Values of elastic constant C33, elastic constant C13 and volume per atom calculated for crystals of space group P6_3/mmc

The 20 crystals of space group P6_3/mmc in the table were treated with PBEsol in VASP, and their elastic constant C33, elastic constant C13 and volume per atom are given as calculated.

```
crystal,C33 (GPa),C13 (GPa),volume per atom (Å³)
KHgSb,20,7.6,33.928
Cs2Te,21,4.2,46.195
NaAuTe,25,12.6,26.058
CsO,26,14.1,24.500
KAuTe,27,10.5,30.721
RbAuTe,31,10.9,32.921
NaBeBi,33,8.0,24.244
Li2MgCd,41,9.5,20.774
BaAuBi,50,21.7,31.623
Na2Pt,58,12.7,20.572
Mg3In,61,31.1,22.035
Mg,71,22.0,22.587
SrRhAs,89,41.2,22.571
Li2Pt,127,17.7,13.143
SrAl2P2,130,35.6,22.391
ScTi2N,228,55.4,14.632
Zr2GaC,236,73.5,16.621
Cu3P,285,83.5,12.262
Ti3GaN2,334,128.8,11.556
TiMoN2,747,173.5,9.635
```

Ordered by elastic constant C33, the crystals fall roughly into the same order of elastic constant C13. NaBeBi is an exception: its elastic constant C33 is higher than that of NaAuTe (33 GPa against 25 GPa), yet its elastic constant C13 is lower (8.0 GPa against 12.6 GPa).

Comparing Li2MgCd with CsO gives a further deviation, since Li2MgCd combines the higher elastic constant C33 (41 GPa, against 26 GPa for CsO) with the lower elastic constant C13 (9.5 GPa, against 14.1 GPa). The elastic constant C33 ranges from 20 GPa for KHgSb to 747 GPa for TiMoN2. Moving down the group gives a steady rise in elastic constant C33: NaAuTe 25 GPa, KAuTe 27 GPa, RbAuTe 31 GPa.